Table of mean nearest-neighbour distance, degree of spin polarisation near the Fermi level, maximum atomic spin moment and formation energy for crystals of space group P4/mmm

This page collects mean nearest-neighbour distance, degree of spin polarisation near the Fermi level, maximum atomic spin moment and formation energy for 6 crystals of space group P4/mmm. All values come from r2SCAN calculations in the unnamed plane-wave code.

```
crystal    mean nearest-neighbour distance (Å)  degree of spin polarisation (%)  max. spin moment of an atom (μB)  formation energy (eV/atom)
K2IrMoO6                                 2.089                               14                              0.42                      −1.703
Cu2PtRh                                  2.564                               67                              0.94                       0.006
Sc2AlCo                                  2.792                               12                              1.46                      −0.458
SrTiBi2O6                                2.311                                1                              1.81                      −1.304
Ca2Cr2O5                                 2.046                              100                              2.40                      −2.606
Mn5Al4Ga                                 2.618                               38                              3.39                      −0.256
```

In most cases, a larger mean nearest-neighbour distance goes together with a higher formation energy. The tendency does not hold for Sc2AlCo and Cu2PtRh. With 2.792 Å against 2.564 Å, Sc2AlCo has the larger mean nearest-neighbour distance, yet its formation energy (−0.458 eV/atom) is lower than that of Cu2PtRh (0.006 eV/atom). Sc2AlCo shows the largest mean nearest-neighbour distance in the table, at 2.792 Å, while Ca2Cr2O5 has the smallest, at 2.046 Å.